VASP 6.6.1 was used to calculate the maximum gap near the Fermi level, change in volume per atom and distance to the site's neighbours of 9 point defects in crystals that contain oxygen with PBEsol, and the results were entered in the table.

\begin{tabular}{lrrrrr}
\hline
crystal & crystal structure & defect & max. gap near the Fermi level (eV) & change in volume (\%) & mean distance to neighbours (Å) \\
\hline
Si3GeO8 & C2/m & 11.1\% Al & 3.9 & 1.26 & 1.87 \\
HfWO5 & Pmc2\_1 & 5\% P & 1.1 & -3.58 & 2.45 \\
ScAl2GaO6 & R3 & Co-doped, cell of 40 atoms & 1.6 & -0.08 & 1.93 \\
ZnIn4CdO8 & F-43m & Ga-doped, cell of 28 atoms & 1.1 & -2.33 & 2.04 \\
InNi2SbO6 & R3 & Ti-doped, cell of 40 atoms & 0.3 & -0.81 & 2.04 \\
TaNbO5 & P2\_1/m & 10\% N & 0.7 & 0.73 & 2.07 \\
MgO & R-3m & 4.17\% F & 3.5 & 2.36 & 2.22 \\
InGaZnO4 & R3m & Ca-doped, cell of 28 atoms & 1.5 & 1.03 & 2.32 \\
Nb4Ag2O11 & R3c & Cl-doped, cell of 34 atoms & 2.0 & 3.63 & 2.58 \\
\hline
\end{tabular}

Crystals with a larger maximum gap near the Fermi level tended to have a larger change in volume per atom as well. An exception was Si3GeO8 with 11.1% Al: its maximum gap near the Fermi level of 3.9 eV was larger than the 2.0 eV of Cl-doped Nb4Ag2O11, yet its change in volume per atom, 1.26 %, was smaller than that of Cl-doped Nb4Ag2O11, 3.63 %. Cl-doped Nb4Ag2O11 showed the largest change in volume per atom in the table (3.63 %), while the smallest change in volume per atom, -3.58 %, was found for HfWO5 with 5% P.